# A look at minimum direct gaps in crystals that contain lutetium

Calculations with WC, run in Quantum ESPRESSO, supplied the minimum direct gaps of the 8 crystals that contain lutetium collected in the table below. These calculations started from structures already relaxed with PBEsol. Unlike the other columns, the mean atomic mass needs no calculation of this kind, since it comes straight from the formula.

\begin{tabular}{lrr}
\hline
crystal & mean atomic mass (u) & minimum direct gap (eV) \\
\hline
Lu2YF9 (P-3m1) & 50.8 & 7.785 \\
LuYO3 (P3m1) & 62.4 & 4.427 \\
LuYAl2O6 (P4/mmm) & 41.4 & 3.575 \\
LuScO3 (R3m) & 53.6 & 3.573 \\
LuAlGa2O6 (R3) & 43.7 & 3.475 \\
LuNbO4 (P2\_1) & 55.3 & 2.882 \\
LuGa2InO6 (R3) & 52.5 & 2.692 \\
LuYSc2O6 (P4/mmm) & 45.0 & 2.478 \\
\hline
\end{tabular}

At one end of the range stands Lu2YF9, whose minimum direct gap of 7.785 eV is the largest here. At the other end is LuYSc2O6, with 2.478 eV. In this set of crystals, the mean atomic mass does not appear to depend in any clear way on the minimum direct gap. A near tie in minimum direct gap (3.575 eV for LuYAl2O6, 3.573 eV for LuScO3) does not carry over to the mean atomic mass, which is 41.4 u for LuYAl2O6 and 53.6 u for LuScO3. It is worth keeping in mind that such calculations do not reveal whether every one of these crystals can be synthesised. Some are known only as theoretical structures.